Here we have 17 point defects in crystals that contain silicon, and for each one the table lists the maximum gap near the Fermi level and distance to the site's neighbours, which we calculated with r2SCAN in GPAW.

```
crystal  crystal structure                                           defect  max. gap near the Fermi level (eV)  mean distance to neighbours (Å)
Mg2Si         antifluorite                       As-doped, cell of 24 atoms                                 0.2                             2.82
Si4Sn                 C2/m                                           25% Bi                                 0.3                             2.70
SiGe2                I-4m2                                           25% Sb                                 0.7                             2.62
Si7Sn                P-43m                       In-doped, cell of 32 atoms                                 0.3                             2.56
TiPtSi               I-4m2  25% Ta, −0.8% biaxial strain in the (001) plane                                 1.1                             2.56
SiGe4                 C2/m                                           25% As                                 0.3                             2.51
SiGe2Sn              P-4m2                                           25% Ga                                 0.3                             2.47
Si3Ge2                  Cm                       As-doped, cell of 30 atoms                                 0.7                             2.46
SiGe9                  I-4                        P-doped, cell of 40 atoms                                 0.4                             2.43
SiGe                 P-6m2                                          12.5% P                                 0.2                             2.38
Si4Ge3                  Cm                                          12.5% P                                 0.5                             2.38
Si4Ge                   Cm                        P-doped, cell of 30 atoms                                 0.8                             2.36
Si2GeC               I-42d                        P-doped, cell of 32 atoms                                 0.6                             2.33
MgSiN2              Pna2_1                                           25% Sb                                 2.4                             2.10
SiC               wurtzite                       Zn-doped, cell of 36 atoms                                 2.5                             2.04
Si2GeN4             spinel                        C-doped, cell of 28 atoms                                 2.8                             1.92
Ge2SiN4             P2_1/m                                          6.25% O                                 2.5                             1.90
```

- A crystal with a larger distance to the site's neighbours here usually has a smaller maximum gap near the Fermi level, though it isn't a strict rule.
- Against the trend, SiGe2 with 25% Sb has a larger distance to the site's neighbours than SiGe with 12.5% P, 2.62 Å against 2.38 Å, and a maximum gap near the Fermi level that is larger, 0.7 eV against 0.2 eV.
- We can write down one more exception with TiPtSi with 25% Ta and Si4Ge3 with 12.5% P. The distance to the site's neighbours is larger for TiPtSi with 25% Ta, 2.56 Å compared with 2.38 Å for Si4Ge3 with 12.5% P. For maximum gap near the Fermi level, though, the value of TiPtSi with 25% Ta, 1.1 eV, is larger than the value of Si4Ge3 with 12.5% P, 0.5 eV.
- The distance to the site's neighbours spans from 1.90 Å for Ge2SiN4 with 6.25% O up to 2.82 Å for As-doped Mg2Si.
- For the distance to the site's neighbours, the 3 crystals that contain nitrogen give a mean of 1.97 Å, and all the others a mean of 2.47 Å.